For 11 crystals of space group Cm that contain antimony, the band gap, mean nearest-neighbour distance and lattice parameter b were computed with LDA, using GPAW. The results are given in the table.

```
crystal,band gap (eV),mean nearest-neighbour distance (Å),b (Å)
Ca2Mg3CdSb4,0.541,2.8743,4.576
Mg6SbAs3,0.594,2.6472,4.301
Mg6Sb3As,0.217,2.7467,4.459
Ca2MgCd3Sb4,0.310,2.8783,4.571
Al2InSb2As,0.628,2.5431,4.278
Al3Ga2SbAs2P2,0.823,2.4033,3.992
AlGa2InSb4,0.281,2.6358,4.348
AlIn5Sb5P,0.000,2.6529,4.435
Ni3Sn2Sb2,0.000,2.5347,3.975
AlGa2InSb2As2,0.172,2.5081,4.206
AlGa2InSb3As,0.000,2.5571,4.275
```

Crystals with a larger lattice parameter b mostly have a larger mean nearest-neighbour distance as well, though this is a tendency and not a strict rule. Compare Ca2Mg3CdSb4 with Ca2MgCd3Sb4. Although Ca2Mg3CdSb4 has the larger lattice parameter b (4.576 Å versus 4.571 Å), its mean nearest-neighbour distance of 2.8743 Å is smaller than the 2.8783 Å of Ca2MgCd3Sb4. The 4 crystals that contain magnesium have a mean lattice parameter b of 4.477 Å, compared with 4.216 Å for the others. Of all the crystals listed, Ca2Mg3CdSb4 has the largest lattice parameter b, at 4.576 Å. The smallest value belongs to Ni3Sn2Sb2, at 3.975 Å.